The table below lists the minimum optical phonon frequency, lattice parameter a, elastic constant C12 and transverse speed of sound of 7 crystals with the cubic Laves structure, calculated with r2SCAN in GPAW 26.7.0.

\begin{tabular}{lrrrr}
\hline
crystal & min. optical phonon at Γ (cm⁻¹) & a (Å) & C12 (GPa) & transverse speed of sound (km/s) \\
\hline
YAl2 & 165.1 & 7.852 & 33.6 & 4.120 \\
LuAl2 & 115.9 & 7.702 & 36.4 & 3.281 \\
ZrZn2 & 106.9 & 7.345 & 72.9 & 2.871 \\
SrPd2 & 82.5 & 7.873 & 74.0 & 2.061 \\
HfZn2 & 102.2 & 7.290 & 76.8 & 2.543 \\
CaPd2 & 64.2 & 7.686 & 85.2 & 2.333 \\
NaPt2 & 76.4 & 7.519 & 95.9 & 2.344 \\
\hline
\end{tabular}

Of the crystals in the table, YAl2 had the highest minimum optical phonon frequency (165.1 cm⁻¹) and CaPd2 the lowest minimum optical phonon frequency (64.2 cm⁻¹). There was a general trend in the table for the elastic constant C12 to be lower when the minimum optical phonon frequency was higher. An exception to this was found in HfZn2 compared with SrPd2: 102.2 cm⁻¹ against 82.5 cm⁻¹ for the minimum optical phonon frequency, which is higher for HfZn2, but 76.8 GPa against 74.0 GPa for the elastic constant C12, which is higher for HfZn2.